## Table of volume per atom, formation energy and density of states near the Fermi level for crystals that contain arsenic

GPAW 26.7.0 was used with PBEsol to calculate volume per atom, formation energy and density of states near the Fermi level. The calculations cover 10 crystals that contain arsenic. The table below gives the results. The mean atomic mass is fixed by the composition. The calculations play no part in it.

```
crystal            volume per atom (Å³)  mean atomic mass (u)  formation energy (eV/atom)  DOS within 0.2 eV of the Fermi level (states/eV per atom)
LiAg2As (Heusler)                16.288                  74.4                       -0.18                                                       0.14
Ba2Cu2AsP (P-6m2)                23.585                  84.6                       -0.76                                                       0.17
Cd2Cu2AsP (P-6m2)                17.291                  76.3                        0.07                                                       0.26
Cu2AsBr (P3m1)                   19.830                  70.5                       -0.01                                                       0.33
AlTlAs2 (P4/mmm)                 21.352                  95.3                        0.05                                                       0.39
In3AsP2 (I4/mmm)                 20.996                  80.2                       -0.04                                                       0.50
LiZnFe2As2 (P4mm)                13.854                  55.6                       -0.29                                                       0.57
NbAsF (Cmmm)                     16.737                  62.3                       -1.11                                                       0.57
In2SbAs (P4/mmm)                 25.045                 106.6                        0.01                                                       0.58
CsSrFe4As4 (C2/m)                19.393                  74.4                       -0.39                                                       0.80
```

- The volume per atom ranges from 13.854 Å³ for LiZnFe2As2 to 25.045 Å³ for In2SbAs.
- Sorting by mean atomic mass gives a rough picture of the volume per atom. Crystals with a higher mean atomic mass mostly also have a larger volume per atom.
- Compare Cd2Cu2AsP with Cu2AsBr. The mean atomic mass is 76.3 u for Cd2Cu2AsP and 70.5 u for Cu2AsBr, so it is higher for Cd2Cu2AsP. The volume per atom is 17.291 Å³ for Cd2Cu2AsP and 19.830 Å³ for Cu2AsBr, which is smaller for Cd2Cu2AsP.